# Crystals of space group C2/m that contain oxygen: transverse speed of sound, electronic permittivity, effective electron mass and lattice parameter b

Listed below are 6 crystals of space group C2/m that contain oxygen together with their transverse speed of sound, electronic permittivity, effective electron mass and lattice parameter b, as obtained from calculations with PBEsol in the unnamed plane-wave code.

```
crystal,transverse speed of sound (km/s),electronic relative permittivity,electron mass (mₑ),b (Å)
Pb2TeO5,1.34,5.13,0.6,5.84
La2ScAlO6,3.73,4.99,0.9,5.50
ScAlIn2O6,3.85,4.96,0.3,5.46
Y2ScAlO6,3.86,4.55,0.9,5.37
Lu2ScAlO6,3.04,4.53,0.5,5.35
ThZr2O6,2.94,4.53,1.5,3.93
```

The effective electron mass and the transverse speed of sound do not appear to be related in any systematic way for these crystals. The transverse speed of sound ranges from 1.34 km/s for Pb2TeO5 to 3.86 km/s for Y2ScAlO6.